Table lists 7 crystals that contain carbon with formation energy, density and volume per atom, calculated with PET-OMat-S in UPET. Note on mean atomic mass: derived from the formula only.

| crystal | mean atomic mass (u) | formation energy (eV/atom) | density (g/cm³) | volume per atom (Å³) |
|---|---|---|---|---|
| Zr2CN (Fmmm) | 52.1 | -1.4178 | 6.9 | 12.61 |
| Si7C (Cm) | 26.1 | 0.1411 | 2.5 | 17.49 |
| RuMoCN (P-6m2) | 55.8 | 0.2389 | 9.1 | 10.14 |
| Al2HgC2 (P-3m1) | 55.7 | 0.4909 | 6.8 | 13.67 |
| ZrTaC2 (P-6m2) | 74.0 | -0.6939 | 10.2 | 12.03 |
| Ag6TeC (P-6m2) | 98.4 | 0.6697 | 8.2 | 19.80 |
| Lu2H2C (I-4m2) | 72.8 | -0.2410 | 6.0 | 20.01 |

- Crystals with a higher density mostly have a smaller volume per atom.
- Exception: Ag6TeC has the higher density (8.2 g/cm³ vs 6.8 g/cm³ for Al2HgC2), but its volume per atom is larger (19.80 Å³ vs 13.67 Å³).
- Heavier atoms on average (98.4 u for Ag6TeC, 55.7 u for Al2HgC2) outweigh the larger volume per atom of Ag6TeC, so Ag6TeC is the denser of the two.
- Of all entries, ZrTaC2 has the highest density and Si7C the lowest (10.2 g/cm³ and 2.5 g/cm³).